The values in the following table are the distance to the site's neighbours and change in volume per atom of 11 point defects in crystals that contain palladium. I obtained them from HISS calculations carried out in the unnamed code.

| crystal | crystal structure | defect | mean distance to neighbours (Å) | change in volume (%) |
|---|---|---|---|---|
| CuPd2Sn | P4/mmm | 25% Pb | 2.836 | 1.407 |
| Ti3Pd5 | P4/mmm | Hf-doped, cell of 32 atoms | 2.953 | 1.120 |
| BaZnPdSb2 | P4/nmm | Bi-doped, cell of 30 atoms | 2.839 | 0.669 |
| In7Pd3 | Im-3m | Au-doped, cell of 40 atoms | 2.859 | 0.592 |
| AgPd2Sn | P4/mmm | Au-doped, cell of 32 atoms | 2.862 | 0.572 |
| AlPd | P2_13 | Pt-doped, cell of 32 atoms | 2.779 | -0.031 |
| PdPt2 | I4/mmm | Ga-doped, cell of 27 atoms | 2.728 | -0.327 |
| PdTe2 | CdI2 type | Cu-doped, cell of 27 atoms | 2.722 | -0.548 |
| Ti2PdPt9 | P4/mmm | Cu-doped, cell of 24 atoms | 2.704 | -0.672 |
| Pd | fcc | V-doped, cell of 27 atoms | 2.692 | -0.714 |
| Au2PdSn3 | R-3c | 16.7% Ga | 2.689 | -2.771 |

- Where one crystal has a larger change in volume per atom than another, its distance to the site's neighbours is usually larger too.
- Compare CuPd2Sn with 25% Pb and Au-doped AgPd2Sn. Although the change in volume per atom of CuPd2Sn with 25% Pb (1.407 %) is larger than that of Au-doped AgPd2Sn (0.572 %), the distance to the site's neighbours of CuPd2Sn with 25% Pb (2.836 Å) is smaller than that of Au-doped AgPd2Sn (2.862 Å).
- The largest change in volume per atom in the table belongs to CuPd2Sn with 25% Pb (1.407 %), the smallest to Au2PdSn3 with 16.7% Ga (-2.771 %).